The table lists the minimum direct gaps of 10 crystals that contain oxygen, calculated with r2SCAN in GPAW. These calculations use structures that had already been relaxed with PBE. The mean atomic mass is simply worked out from the formula, not obtained from the calculations.

```
crystal                    minimum direct gap (eV)  mean atomic mass (u)
PbTiO3 (cubic perovskite)                    1.948                 60.61
Ca2TaBiO6 (I4/m)                             2.833                 56.61
TaAsO4 (Cmmm)                                1.470                 53.31
SnO2 (fluorite)                              1.723                 50.24
BaTiO3 (R3m)                                 3.442                 46.64
In2SiGeO7 (Cm)                               2.873                 40.21
Zr2TiO6 (Immm)                               2.159                 36.26
Al5GaWO12 (P1)                               3.461                 30.55
ZnSO4 (F-43m)                                5.016                 26.91
TiO2 (P3_221)                                3.889                 26.62
```

There is a general trend in the table. When the minimum direct gap is larger, the mean atomic mass is in most cases lower. An exception can be seen in PbTiO3 and TaAsO4. With a minimum direct gap of 1.948 eV against 1.470 eV, PbTiO3 has the larger minimum direct gap, and still its mean atomic mass is higher: 60.61 u against 53.31 u for TaAsO4. The tendency is broken once more by Ca2TaBiO6 and SnO2. For Ca2TaBiO6 we find a minimum direct gap of 2.833 eV, and for SnO2 one of 1.723 eV, so Ca2TaBiO6 has the larger minimum direct gap. Its mean atomic mass, however, is 56.61 u and therefore higher than the 50.24 u found for SnO2. With 5.016 eV, the minimum direct gap of ZnSO4 is the largest in the table. The minimum direct gap of TaAsO4, 1.470 eV, is the smallest.